**Table of maximum atomic spin moment and gap between filled and empty levels: point defects in crystals that contain silicon**

Calculated values of maximum atomic spin moment and gap between filled and empty levels follow for 8 point defects in crystals that contain silicon. Method: PW91. Program: SIESTA 5.4.2. Before these calculations, each structure was relaxed using PBEsol.

```
crystal     crystal structure                                     defect  max. spin moment of an atom (μB)  gap between filled and empty levels (eV)
Ge2SiN4                    Cc           N interstitial, cell of 29 atoms                             0.389                                       0.3
Si2GeSnO8                Cmmm                 Bi-doped, cell of 48 atoms                             0.185                                       0.0
SiGe2Sn3N8                 Pm                                    6.25% C                             0.563                                       0.3
Si3Ge3N8                   R3                  C-doped, cell of 28 atoms                             0.627                                       0.9
LiSiBO4                   I-4               Si vacancy, cell of 34 atoms                             0.822                                       0.5
Si3N4                  P6_3/m  N vacancy (site 2 of 2), cell of 27 atoms                             0.203                                       0.0
TiSi3O8                  Immm                  N-doped, cell of 36 atoms                             0.760                                       0.9
SiSn              zinc blende               Sn vacancy, cell of 31 atoms                             0.000                                       0.0
```

The maximum atomic spin moment ranges from 0.000 μB for the Sn vacancy in SiSn to 0.822 μB for the Si vacancy in LiSiBO4. A larger gap between filled and empty levels tends to go with a larger maximum atomic spin moment, though not in every case. One exception: C-doped Si3Ge3N8 has a larger gap between filled and empty levels than the Si vacancy in LiSiBO4, 0.9 eV against 0.5 eV, but a smaller maximum atomic spin moment, 0.627 μB against 0.822 μB. Among the crystals, the 3 that contain tin average 0.249 μB in maximum atomic spin moment. The others average 0.560 μB.